Table of mean nearest-neighbour distance, formation energy and density for crystals of space group I-4m2

For 8 crystals of space group I-4m2 I calculated the mean nearest-neighbour distance, formation energy and density with PBEsol in VASP 6.6.1. The results are in the table that follows. The column with the mean atomic mass comes from the formula alone.

\begin{tabular}{lrrrr}
\hline
crystal & mean atomic mass (u) & mean nearest-neighbour distance (Å) & formation energy (eV/atom) & density (g/cm³) \\
\hline
SnSbO4 & 50.7 & 2.0961 & -1.487 & 5.8 \\
YAl2InN4 & 39.2 & 2.0332 & -0.922 & 5.9 \\
ZrHfO4 & 55.6 & 2.0572 & -3.583 & 6.6 \\
SnBiSbSe4 & 109.3 & 2.8760 & -0.264 & 6.5 \\
YSc2BN4 & 30.7 & 1.9036 & -0.958 & 4.5 \\
TaMoN & 97.0 & 2.1202 & -0.776 & 13.0 \\
HfTiCN & 63.1 & 2.1914 & -1.472 & 9.7 \\
Al2InN3 & 35.1 & 1.9468 & -0.955 & 4.9 \\
\hline
\end{tabular}

Of all entries, TaMoN shows the highest density (13.0 g/cm³), while YSc2BN4 shows the lowest density (4.5 g/cm³). I see a tendency for the density to follow the mean atomic mass: where the mean atomic mass is higher, the density is mostly higher too. I find that SnBiSbSe4 and HfTiCN break the tendency. SnBiSbSe4 has the higher mean atomic mass (109.3 u to 63.1 u), while its density, 6.5 g/cm³, is lower than that of HfTiCN, 9.7 g/cm³. SnBiSbSe4 is the less dense of the two even though its atoms are heavier. The reason is its volume per atom, which is 27.9 Å³ for SnBiSbSe4 and 10.8 Å³ for HfTiCN.